The density, elastic constant C11 and volume per atom of 6 crystals that contain lanthanum were computed in CP2K 2026.2 at the PBE+D4 level and are listed here.

```
crystal  structure  density (g/cm³)  C11 (GPa)  volume per atom (Å³)
LaN      rock salt            6.875     224.85                  18.5
LaP      rock salt            5.200     181.85                  27.1
LaAs     rock salt            6.118     170.62                  29.0
LaSb     rock salt            6.348     146.92                  34.1
LaBi     rock salt            8.052     134.86                  35.9
La2Se2S      P-6m2            4.513      75.47                  34.4
```

Where the elastic constant C11 is higher, the volume per atom is usually smaller. LaBi and La2Se2S run against this tendency: LaBi has the higher elastic constant C11 (134.86 GPa against 75.47 GPa), yet its volume per atom is larger, 35.9 Å³ against 34.4 Å³.